I ran PBE+D3(BJ) calculations in VASP for 8 elemental crystals, and the table collects the resulting mean nearest-neighbour distance and maximum zone-centre phonon frequency without LO shift.

\begin{tabular}{lrrr}
\hline
crystal & structure & mean nearest-neighbour distance (Å) & max. phonon at Γ, no LO shift (cm⁻¹) \\
\hline
Te & P3\_121 & 2.9169 & 127 \\
Se & P3\_121 & 2.4444 & 203 \\
As & R-3m & 2.5384 & 238 \\
As & Cmce & 2.4904 & 251 \\
Mg & hcp & 3.1058 & 280 \\
P & Cmce & 2.2230 & 463 \\
S & P3\_121 & 2.0770 & 464 \\
S & P3\_221 & 2.0769 & 464 \\
\hline
\end{tabular}

The mean nearest-neighbour distance and the maximum zone-centre phonon frequency without LO shift broadly run in opposite directions here. A larger mean nearest-neighbour distance usually means a lower maximum zone-centre phonon frequency without LO shift, though not in every case. Mg goes against this. Its mean nearest-neighbour distance is larger than that of Se (3.1058 Å against 2.4444 Å), yet its maximum zone-centre phonon frequency without LO shift is higher (280 cm⁻¹ against 203 cm⁻¹).